Each of the 14 point defects in crystals that contain palladium in the table has its distance to the site's neighbours and change in volume per atom from a calculation with PBE, run in the unnamed plane-wave code.

| crystal | crystal structure | defect | mean distance to neighbours (Å) | change in volume (%) |
|---|---|---|---|---|
| SrPd2As2 | P4/mmm | 12.5% In | 2.77 | 3.90 |
| Fe2CoPd | P4/mmm | 25% Cu | 2.59 | 0.24 |
| Ti3Pd5 | P4/mmm | Li-doped, cell of 32 atoms | 2.73 | −0.39 |
| BaPd2As2 | I4/mmm | Y-doped, cell of 25 atoms | 3.42 | −2.91 |
| Pd2SiGe | Pmc2_1 | Al-doped, cell of 32 atoms | 2.68 | 0.18 |
| NiPd | R-3m | 25% Cd | 2.79 | 3.89 |
| MgPd3 | Cu3Au type | 11.1% Ce | 2.87 | 1.71 |
| FePd4 | R-3m | 14.3% Cr | 2.73 | 0.26 |
| BaPd2BiSb | Pmm2 | 25% Au | 2.85 | 2.05 |
| LaPd2Ge2 | I4/mmm | Zr-doped, cell of 25 atoms | 3.30 | −2.63 |
| Pd2Pt | P-3m1 | Ni-doped, cell of 24 atoms | 2.75 | −0.88 |
| Zn2NiPd | Pmmm | Au-doped, cell of 32 atoms | 2.74 | 0.81 |
| CuPdSi2Ge2 | R3m | Sb-doped, cell of 24 atoms | 2.89 | 3.24 |
| PdBi2 | C2/m | 4.17% Sn | 2.84 | −0.56 |

Y-doped BaPd2As2 has the largest distance to the site's neighbours in the table, 3.42 Å, and Fe2CoPd with 25% Cu has the smallest, at 2.59 Å. For these crystals, the distance to the site's neighbours and the change in volume per atom appear unrelated. SrPd2As2 with 12.5% In and Ni-doped Pd2Pt have nearly the same distance to the site's neighbours, 2.77 Å and 2.75 Å, but clearly different changes in volume per atom: 3.90 % and −0.88 %.